Band gap and volume per atom of crystals that contain magnesium

For 11 crystals that contain magnesium I computed the band gap and volume per atom with PBEsol in Quantum ESPRESSO, and the results are collected in the table below. The mean atomic mass column comes straight from the chemical formula rather than from the calculations.

| crystal | structure | band gap (eV) | volume per atom (Å³) | mean atomic mass (u) |
|---|---|---|---|---|
| MgZn2O3 | P-3m1 | 1.90 | 9.6 | 33.84 |
| MgGa2O4 | R3m | 2.59 | 10.3 | 32.54 |
| Mg2SiO4 | P-3m1 | 4.70 | 10.5 | 20.10 |
| Mg3Cd2O5 | Immm | 1.33 | 10.9 | 37.77 |
| MgAg2C2O6 | R-3 | 1.31 | 10.9 | 32.73 |
| La2MgGeO6 | P4/mmm | 2.97 | 11.5 | 47.07 |
| CaMg2AsP | P3m1 | 1.21 | 22.0 | 38.92 |
| Na4Mg2SeS3 | Fmm2 | 2.54 | 25.4 | 31.57 |
| MgCd3Se2S2 | Cmm2 | 1.15 | 25.9 | 72.95 |
| MgHgSnSe2S2 | C2 | 1.20 | 26.7 | 80.81 |
| MgCdHgTe3 | P3m1 | 0.27 | 34.1 | 120.02 |

Crystals with a higher mean atomic mass tend to have a smaller band gap, though the trend is not strict. This does not hold for La2MgGeO6 and MgAg2C2O6: the mean atomic mass of La2MgGeO6 is higher (47.07 u compared with 32.73 u), but its band gap is larger, 2.97 eV against 1.31 eV.